# Computed mean nearest-neighbour distance, formation energy and density for crystals of space group I4/mmm that contain gold

This table lists the mean nearest-neighbour distance, formation energy and density of 12 crystals of space group I4/mmm that contain gold, calculated with PET-MAD-S 1.6 in UPET. The mean atomic mass isn't a calculated result. It follows directly from the formula.

```
crystal       mean nearest-neighbour distance (Å)  formation energy (eV/atom)  mean atomic mass (u)  density (g/cm³)
Li3AuBr4                                   2.7143                      -1.353                  67.2             5.04
In3Au8Pd4Bi                                2.8366                      -0.227                 159.7            14.70
Cu2AgAu                                    2.6959                       0.018                 108.0            12.37
Li3AuCl4                                   2.5551                      -1.530                  44.9             3.94
In2AgAu11Sn2                               2.9629                      -0.034                 171.3            15.09
Li3AuI4                                    2.9335                      -1.103                  90.7             5.48
Li3AuF4                                    2.1072                      -2.290                  36.7             5.32
Cs2AuF4                                    2.4262                      -2.153                  77.0             5.84
V4Au5                                      2.6388                       0.043                 132.1            13.90
HfAuGe                                     2.6918                      -0.464                 149.4            13.75
AgAu2                                      2.9178                      -0.037                 167.3            15.72
Au2Pd                                      2.8199                      -0.070                 166.8            16.46
```

At 0.043 eV/atom, the formation energy of V4Au5 is the highest formation energy here. The lowest formation energy is that of Li3AuF4, at -2.290 eV/atom. The mean atomic mass and the formation energy mostly move together, so a higher mean atomic mass usually means a higher formation energy. In3Au8Pd4Bi and Cu2AgAu go against the trend. With 159.7 u against 108.0 u, In3Au8Pd4Bi has the higher mean atomic mass, yet its formation energy of -0.227 eV/atom is lower than the 0.018 eV/atom of Cu2AgAu. On average, the formation energy is -1.569 eV/atom for the 4 crystals that contain lithium and -0.365 eV/atom for the rest.